For each of 17 point defects in crystals that contain oxygen, the workflow calculated the change in volume per atom and maximum gap near the Fermi level with r2SCAN+D3(BJ)-ATM, using the unnamed code. The results are collected in the following table.

| crystal | crystal structure | defect | change in volume (%) | max. gap near the Fermi level (eV) |
|---|---|---|---|---|
| Sc2Ge2O7 | C2/m | Si-doped, cell of 33 atoms | -1.5 | 5.09 |
| LaY3O6 | P3m1 | Lu-doped, cell of 40 atoms | -0.4 | 4.53 |
| LaClO | P4/nmm | I-doped, cell of 48 atoms | 1.8 | 4.38 |
| KNbO3 | Amm2 | F-doped, cell of 40 atoms | -0.5 | 2.06 |
| InGaZnO4 | R3m | F-doped, cell of 28 atoms | 2.2 | 1.46 |
| LiNbO2 | P6_3/mmc | P-doped, cell of 32 atoms | 5.5 | 1.47 |
| GaInO3 | P6_3/mmc | 7.14% Al | -0.4 | 2.31 |
| ZnO | wurtzite | F-doped, cell of 36 atoms | 1.7 | 1.15 |
| SrSiO3 | cubic perovskite | Ba-doped, cell of 40 atoms | 1.4 | 3.66 |
| Mg5ZnO6 | Amm2 | In-doped, cell of 48 atoms | 2.4 | 2.26 |
| MgZnO2 | Pmc2_1 | Y-doped, cell of 32 atoms | 3.7 | 2.62 |
| Ba2In2O5 | Ima2 | Si-doped, cell of 36 atoms | -3.0 | 1.00 |
| InAgO2 | R-3m | Ga-doped, cell of 28 atoms | -2.9 | 0.77 |
| MgO2 | Pa-3 | Li-doped, cell of 48 atoms | -0.1 | 4.50 |
| BaO | NiAs type | 6.25% Br | 4.7 | 2.89 |
| La2O3 | P-3m1 | Se-doped, cell of 45 atoms | 4.2 | 3.60 |
| SrBi2O6 | P-31m | Ti-doped, cell of 27 atoms | -2.3 | 1.66 |

Sorting the table by change in volume per atom does not bring the maximum gap near the Fermi level into any recognisable order. Among all entries, Si-doped Sc2Ge2O7 shows the largest maximum gap near the Fermi level and Ga-doped InAgO2 the smallest maximum gap near the Fermi level, with values of 5.09 eV and 0.77 eV respectively. If the crystals that contain lanthanum are taken separately, their 3 values of maximum gap near the Fermi level average 4.17 eV, whereas the others average 2.35 eV.